# Table: density of states near the Fermi level and Fermi velocity of crystals that contain germanium

For 6 crystals that contain germanium, the density of states near the Fermi level and Fermi velocity were calculated with vdW-DF-cx using Quantum ESPRESSO 7.5. The results are tabulated below. The calculations started from structures already relaxed with PBE. The column for mean atomic mass came from the chemical formula alone, not from any calculation.

```
crystal	structure	DOS within 0.2 eV of the Fermi level (states/eV per atom)	mean atomic mass (u)	mean Fermi velocity (×10⁵ m/s)
ScInGe	half-Heusler	0.985	77	4.18
ZrTaGe2	R-3m	0.553	104	4.42
ScHgGe	half-Heusler	0.718	106	4.38
ScTlGe	half-Heusler	0.900	107	4.19
PtGe2	P6/mmm	0.731	113	5.65
PtGe2	I4/mmm	0.562	113	6.12
```

The highest density of states near the Fermi level in the table was found for ScInGe, at 0.985 states/eV per atom. The lowest density of states near the Fermi level was that of ZrTaGe2, at 0.553 states/eV per atom. Crystals with a higher Fermi velocity mostly had a lower density of states near the Fermi level. Against this tendency, the density of states near the Fermi level of PtGe2 (P6/mmm) (0.731 states/eV per atom) was higher than that of ZrTaGe2 (0.553 states/eV per atom), even though PtGe2 (P6/mmm) had the higher Fermi velocity (5.65 ×10⁵ m/s against 4.42 ×10⁵ m/s). The 3 crystals that contain scandium had a mean density of states near the Fermi level of 0.868 states/eV per atom. The others had a mean of 0.615 states/eV per atom.